Results for crystals that contain phosphorus: Poisson's ratio, minimum direct gap, longitudinal speed of sound and transverse speed of sound

Here you will find 11 crystals that contain phosphorus together with their Poisson's ratio, minimum direct gap, longitudinal speed of sound and transverse speed of sound. Every value comes from an LDA calculation run in Quantum ESPRESSO.

| crystal | structure | Poisson's ratio | minimum direct gap (eV) | longitudinal speed of sound (km/s) | transverse speed of sound (km/s) |
|---|---|---|---|---|---|
| B2PN | P-4m2 | 0.15 | 0.35 | 12.8 | 8.243 |
| RuP2 | Pnnm | 0.21 | 0.98 | 8.1 | 4.878 |
| GaBP2 | P-4m2 | 0.21 | 0.58 | 7.8 | 4.722 |
| AlB2SbP2 | P3m1 | 0.22 | 0.68 | 7.4 | 4.438 |
| Al3AsP2 | I-4m2 | 0.27 | 1.72 | 7.1 | 3.952 |
| OsP2 | Pnnm | 0.21 | 1.12 | 6.9 | 4.167 |
| Al2AsP | I-42d | 0.27 | 1.33 | 6.7 | 3.758 |
| Al2AsP | P-4m2 | 0.27 | 1.31 | 6.7 | 3.758 |
| Al3As2P | I-4m2 | 0.27 | 1.68 | 6.4 | 3.589 |
| Ga3As2P | I-4m2 | 0.25 | 0.90 | 5.3 | 3.093 |
| Ca2PI | R-3m | 0.24 | 1.61 | 4.6 | 2.674 |

- Crystals with a higher Poisson's ratio tend to have a larger minimum direct gap as well, though not in every case.
- An example that goes the other way: the Poisson's ratio of AlB2SbP2 (0.22) is higher than that of RuP2 (0.21), and still AlB2SbP2 has a smaller minimum direct gap, 0.68 eV compared with 0.98 eV.
- The minimum direct gap spans from 0.35 eV for B2PN up to 1.72 eV for Al3AsP2.